The table lists change in volume per atom and distance to the site's neighbours for 11 point defects in crystals that contain nickel, all calculated with MEAM in LAMMPS.

| crystal | crystal structure | defect | change in volume (%) | mean distance to neighbours (Å) |
|---|---|---|---|---|
| MnNi | CsCl type | Co-doped, cell of 32 atoms | −0.24 | 2.467 |
| FeNi3 | Cu3Au type | Cr-doped, cell of 32 atoms | −0.08 | 2.500 |
| MnFe3Ni12 | P4/mmm | 4.17% Co | −0.03 | 2.516 |
| MnCo4Ni3 | P-4m2 | 12.5% Fe | 0.57 | 2.516 |
| MnFeNi6 | Fm-3m | Co-doped, cell of 32 atoms | 0.00 | 2.516 |
| MnFeNi2 | P4/mmm | 12.5% Co | −0.34 | 2.522 |
| Ni | fcc | Pd-doped, cell of 27 atoms | 1.65 | 2.526 |
| Fe2Co3Ni3 | Pmmm | 16.7% Mn | 0.57 | 2.527 |
| Fe2Ni3 | R-3m | 16.7% Mn | 1.31 | 2.537 |
| AlNi | CsCl type | Ti-doped, cell of 32 atoms | 3.36 | 2.682 |
| V3Ni | Pm-3n | Ti-doped, cell of 32 atoms | 0.86 | 2.767 |

The change in volume per atom broadly follows the distance to the site's neighbours: a larger distance to the site's neighbours usually comes with a larger change in volume per atom. The trend fails for MnFeNi2 with 12.5% Co and Cr-doped FeNi3. Although the distance to the site's neighbours of MnFeNi2 with 12.5% Co is larger (2.522 Å, against 2.500 Å), its change in volume per atom is smaller, at −0.34 % against −0.08 %.

For Co-doped MnFeNi6 and Pd-doped Ni the distance to the site's neighbours is almost equal (2.516 Å, 2.526 Å), while the change in volume per atom is 0.00 % for the first and 1.65 % for the second. Taking only the 5 crystals that contain manganese gives a mean change in volume per atom of −0.01 %. All other entries give 1.28 %. Ti-doped AlNi has the largest change in volume per atom, at 3.36 %. MnFeNi2 with 12.5% Co has the smallest, at −0.34 %.